### A look at films that contain oxygen through their band gap, ionisation energy and electron affinity

Using SIESTA 5.4.2 and the LDA+U method, we computed the band gap, ionisation energy and electron affinity for 9 films that contain oxygen, and the table gathers them in one place. Before these calculations, each structure was relaxed with another method, PBEsol.

```
crystal         crystal structure    film  band gap (eV)  ionisation energy (eV)  electron affinity (eV)
NiWO4(110)                   P2/c   7.1 Å          1.639                     7.8                   6.112
TiGeO4(100)                Pmn2_1   4.4 Å          1.342                     6.6                   5.296
MgV2O6(110)                  C2/m  13.0 Å          2.367                     7.5                   5.165
TaVO5(010)                 P2_1/m   7.4 Å          1.731                     6.7                   4.994
Cu2O(111)                   Pn-3m   7.3 Å          0.932                     5.5                   4.550
YVO4(110)                I4_1/amd   5.0 Å          3.242                     7.6                   4.403
ZrTiO4(100)                  Pmma   5.8 Å          2.524                     6.6                   4.069
MgTiO3(11-20)                 R-3   7.6 Å          3.119                     7.0                   3.833
Sr2ZrTiO6(100)               I4/m   8.4 Å          3.258                     6.1                   2.841
```

The electron affinity ranges from 2.841 eV for Sr2ZrTiO6(100) up to 6.112 eV for NiWO4(110). Crystals with a larger electron affinity tend to have a smaller band gap. The tendency does not hold everywhere. Compared with Cu2O(111), NiWO4(110) has a larger electron affinity (6.112 eV against 4.550 eV) but a larger band gap (1.639 eV against 0.932 eV). The 4 crystals that contain titanium have a mean electron affinity of 4.010 eV, while the rest average 5.045 eV.